We calculated Young's modulus and basal-plane Drude plasma energy for 17 crystals that contain carbon. The method was r2SCAN, and the program was the unnamed code.

| crystal | Young's modulus (GPa) | basal-plane Drude plasma energy (eV) |
|---|---|---|
| Zr2HfC2N (P3m1) | 447.11 | 5.7 |
| Zr2BC (P-3m1) | 275.80 | 3.9 |
| HfWC (P3m1) | 330.67 | 1.5 |
| Zr2CN (P4/mmm) | 445.47 | 6.0 |
| VWC (I-4m2) | 316.57 | 4.6 |
| TiNbMoC2 (R3m) | 351.46 | 4.2 |
| Zr2TaC2N (P3m1) | 438.02 | 5.3 |
| Zr2TaC2N (P-3m1) | 462.35 | 6.1 |
| TaNbC (P3m1) | 340.69 | 3.2 |
| TaNbC (P-3m1) | 338.05 | 3.4 |
| Mo2AlC (P-6m2) | 313.47 | 5.1 |
| Y2C (R-3m) | 79.10 | 2.6 |
| YAg2B2C (I4/mmm) | 141.06 | 5.0 |
| Ti2AsC (R-3m) | 224.61 | 5.0 |
| Hf2TiCN2 (P3m1) | 440.11 | 6.3 |
| Ti2VC2N (I4mm) | 511.19 | 5.5 |
| Hf2NbCN2 (P-3m1) | 454.06 | 6.9 |

The Young's modulus ranges from 79.10 GPa for Y2C to 511.19 GPa for Ti2VC2N. Where the Young's modulus is higher, the basal-plane Drude plasma energy is usually higher too. The tendency does not hold for TaNbC (P3m1) and YAg2B2C. TaNbC (P3m1) has a higher Young's modulus (340.69 GPa vs. 141.06 GPa). Its basal-plane Drude plasma energy is nonetheless lower (3.2 eV vs. 5.0 eV). TaNbC (P-3m1) and Ti2AsC are another exception. TaNbC (P-3m1) has the higher Young's modulus, at 338.05 GPa against 224.61 GPa. Yet its basal-plane Drude plasma energy is lower, at 3.4 eV against 5.0 eV. The mean Young's modulus is 456.90 GPa among the 7 crystals that contain nitrogen. It is 271.15 GPa among the others.